### Maximum gap near the Fermi level, outward shift of the neighbours and defect formation energy for a set of point defects in crystals that contain gallium

This table records the maximum gap near the Fermi level, outward shift of the neighbours and defect formation energy calculated for 10 point defects in crystals that contain gallium. VASP was used with rev-vdW-DF2 throughout.

| crystal | crystal structure | defect | max. gap near the Fermi level (eV) | mean outward shift of neighbours (Å) | defect formation energy (eV) |
|---|---|---|---|---|---|
| GaInS2 | P6_3mc | Ga-on-In antisite, cell of 32 atoms | 0.89 | -0.15 | -0.379 |
| Ga4Se3S | P3m1 | S-on-Se antisite (site 4 of 6), cell of 48 atoms | 0.72 | -0.05 | -0.352 |
| Al2GaBN4 | Pm | N vacancy (next to 4 Al), cell of 31 atoms | 2.24 | -0.01 | 5.542 |
| GaInSe2 | P3m1 | Ga-on-In antisite (site 3 of 3), cell of 36 atoms | 0.27 | -0.15 | -0.245 |
| Ga2SeS | R3m | S vacancy, cell of 27 atoms | 0.62 | -0.22 | 3.159 |
| Ga2NiS4 | C2/m | S vacancy (4-fold site), cell of 27 atoms | 0.34 | -0.33 | 1.594 |
| Ga2TeSe | P6_3mc | Se-on-Te antisite, cell of 32 atoms | 0.30 | -0.06 | -0.552 |
| Ga8Te2Se3S3 | P1 | Te vacancy (site 2 of 2), cell of 31 atoms | 0.25 | -0.32 | 1.509 |
| GaBS2 | P-6m2 | Ga-on-B antisite, cell of 32 atoms | 1.25 | 0.30 | -0.261 |
| Ga4SeS3 | P3m1 | S vacancy (site 2 of 3), −0.8% biaxial strain in the (0001) plane, cell of 31 atoms | 0.48 | -0.16 | 3.038 |

The largest outward shift of the neighbours in the table, 0.30 Å, was found for the Ga-on-B antisite in GaBS2. The smallest, -0.33 Å, was found for the S vacancy in Ga2NiS4. Where the maximum gap near the Fermi level was larger, the outward shift of the neighbours was usually larger too. One counterexample was the S vacancy in Ga2SeS, whose maximum gap near the Fermi level of 0.62 eV was larger than that of the Se-on-Te antisite in Ga2TeSe, at 0.30 eV. Its outward shift of the neighbours, -0.22 Å, was nevertheless smaller than the -0.06 Å found for the Se-on-Te antisite in Ga2TeSe.

Only neutral defects were considered, and their energies assumed exchange of atoms with the pure elements.